Crystals that contain scandium compared by mean nearest-neighbour distance, shear modulus and minimum optical phonon frequency

The table below lists the calculated mean nearest-neighbour distance, shear modulus and minimum optical phonon frequency of 7 crystals that contain scandium. All values were obtained with MACE-MPA-0 in MACE.

| crystal | structure | mean nearest-neighbour distance (Å) | shear modulus (GPa) | min. optical phonon at Γ (cm⁻¹) |
|---|---|---|---|---|
| Sc2CoSnO6 | P-6m2 | 2.03 | 36 | 75 |
| ScCrAu2O4 | P-3m1 | 2.08 | 46 | 60 |
| ScNb2InO8 | P2 | 1.97 | 59 | 115 |
| Sc2InN3 | Immm | 2.25 | 120 | 131 |
| Sc5Ga2N7 | R-3m | 2.21 | 121 | 74 |
| Y3Sc4InN8 | Pm | 2.29 | 127 | 99 |
| Sc7AlN8 | C2/m | 2.21 | 154 | 151 |

The shear modulus and the mean nearest-neighbour distance tend to rise together: a higher shear modulus usually comes with a larger mean nearest-neighbour distance. Not every pair follows the rule. For Sc7AlN8 the shear modulus is 154 GPa and for Sc2InN3 it is 120 GPa, yet the mean nearest-neighbour distance of Sc7AlN8 (2.21 Å) is smaller than that of Sc2InN3 (2.25 Å). At the upper end of the shear modulus column stands Sc7AlN8 with 154 GPa. At the lower end stands Sc2CoSnO6 with 36 GPa.